Crystals that contain nitrogen: minimum direct gaps

This table gives the minimum direct gaps of 8 crystals that contain nitrogen as calculated with PBEsol in GPAW 26.7.0. Structural relaxation was not part of these runs. It had been done before, with LDA. The mean atomic mass in the table is not a calculated result but follows directly from the formula.

| crystal | structure | minimum direct gap (eV) | mean atomic mass (u) |
|---|---|---|---|
| InBN2 | P3m1 | 0.4 | 38.4 |
| Al2GaInN4 | P-42m | 2.1 | 36.8 |
| AgNO3 | R-3c | 1.6 | 34.0 |
| GaNO4 | P3_121 | 4.5 | 24.6 |
| Li5AlTeN2 | P4/mmm | 0.5 | 24.1 |
| ScAl5N6 | R3 | 4.0 | 22.0 |
| NaNO3 | R-3c | 3.5 | 17.0 |
| AlB5N6 | Cm | 5.4 | 13.8 |

- The largest minimum direct gap in this set belongs to AlB5N6 (5.4 eV) and the smallest to InBN2 (0.4 eV).
- As a rule, where the minimum direct gap is larger, the mean atomic mass is lower.
- The minimum direct gap of Al2GaInN4 is larger than that of Li5AlTeN2, 2.1 eV compared with 0.5 eV, and still its mean atomic mass is higher: 36.8 u for Al2GaInN4, 24.1 u for Li5AlTeN2.
- The comparison of GaNO4 with NaNO3 shows yet another exception of the same kind. With 4.5 eV, GaNO4 has the larger minimum direct gap (against 3.5 eV for NaNO3), and still its mean atomic mass, 24.6 u, is higher than the 17.0 u obtained for NaNO3.